What follows is a table of 10 crystals that contain sulfur. The effective electron mass, minimum direct gap and mean nearest-neighbour distance given for each were calculated in CP2K with PBE+D3(BJ).

```
crystal       structure  electron mass (mₑ)  minimum direct gap (eV)  mean nearest-neighbour distance (Å)
LiAgS      half-Heusler                 0.1                     0.60                                2.551
GaIn3S4              Pm                 0.1                     0.70                                2.464
Sn3SeS5            P3m1                 0.3                     1.06                                2.622
AlInS3         P6_3/mmc                 0.1                     1.13                                2.417
MgAg2GeS4           I-4                 0.2                     1.16                                2.343
HgSO4             F-43m                 0.4                     1.42                                1.612
RbLaS2             R-3m                 0.6                     2.68                                3.018
K2S        antifluorite                 0.4                     2.71                                3.190
Sr2SO              R-3m                 0.4                     2.82                                2.735
MgS           rock salt                 0.3                     3.64                                2.599
```

Crystals with a larger effective electron mass tend to have a larger minimum direct gap as well, though the rule is not without exceptions. Exceptions exist, and RbLaS2 and MgS provide one. Although RbLaS2 has the larger effective electron mass of the two, 0.6 mₑ against 0.3 mₑ, its minimum direct gap of 2.68 eV is smaller than that of MgS, 3.64 eV.